This entry gives mean nearest-neighbour distance, density and formation energy for 9 crystals that contain vanadium. The values come from PBE calculations in CP2K.

| crystal | mean nearest-neighbour distance (Å) | density (g/cm³) | formation energy (eV/atom) |
|---|---|---|---|
| V2SeS (P-6m2) | 2.4239 | 6.07 | −0.7034 |
| TaVO5 (Cm) | 1.7868 | 5.61 | −2.5736 |
| ZrTiTaV (Pmm2) | 2.8023 | 8.63 | 0.1438 |
| TaVN2 (P-6) | 2.0375 | 10.39 | −1.1433 |
| HfVSe4 (R-3m) | 2.7183 | 6.91 | −0.7049 |
| NbVN2 (Ama2) | 2.1259 | 7.28 | −1.1083 |
| VAl2 (I4/mmm) | 2.6441 | 3.92 | −0.0823 |
| BaV2PbSe6 (P-6m2) | 2.7167 | 6.05 | −0.8403 |
| HfTi2VSi4 (Pmm2) | 2.5737 | 5.94 | −0.4439 |

Mean nearest-neighbour distance and formation energy tend to rise together. Where the mean nearest-neighbour distance is larger, the formation energy is mostly higher. Compare HfVSe4 with VAl2. HfVSe4 has the larger mean nearest-neighbour distance (2.7183 Å against 2.6441 Å), but its formation energy is lower (−0.7049 eV/atom against −0.0823 eV/atom).

BaV2PbSe6 and V2SeS do not follow the trend either. The mean nearest-neighbour distance of BaV2PbSe6 (2.7167 Å) is larger than that of V2SeS (2.4239 Å), but the formation energy of BaV2PbSe6 (−0.8403 eV/atom) is lower than the formation energy of V2SeS (−0.7034 eV/atom). For mean nearest-neighbour distance, the top value is 2.8023 Å, for ZrTiTaV. The bottom value is 1.7868 Å, for TaVO5.